Survey of bulk modulus, density and Young's modulus across crystals that contain oxygen

For each of 7 crystals that contain oxygen, the bulk modulus, density and Young's modulus given in the table were obtained from PET-MAD-S 1.6+D3(BJ) calculations carried out with UPET 0.3.1.

| crystal | structure | bulk modulus (GPa) | density (g/cm³) | Young's modulus (GPa) |
|---|---|---|---|---|
| WO2 | P6_3/mmc | 89.59 | 10.153 | 146 |
| W3MoO8 | Imm2 | 95.48 | 9.139 | 148 |
| BaTiO3 | cubic perovskite | 172.33 | 6.139 | 287 |
| ZrO2 | P4_2/nmc | 182.33 | 6.094 | 204 |
| AlInO3 | R32 | 211.50 | 6.033 | 260 |
| SrV2O6 | Fm-3m | 208.92 | 4.587 | 332 |
| Al2SiO5 | Cmcm | 229.81 | 3.679 | 329 |

On the whole, a higher density is accompanied by a lower bulk modulus. One departure from the trend concerns AlInO3 and SrV2O6. With 6.033 g/cm³ against 4.587 g/cm³, AlInO3 has the higher density, but its bulk modulus (211.50 GPa) is higher than that of SrV2O6 (208.92 GPa).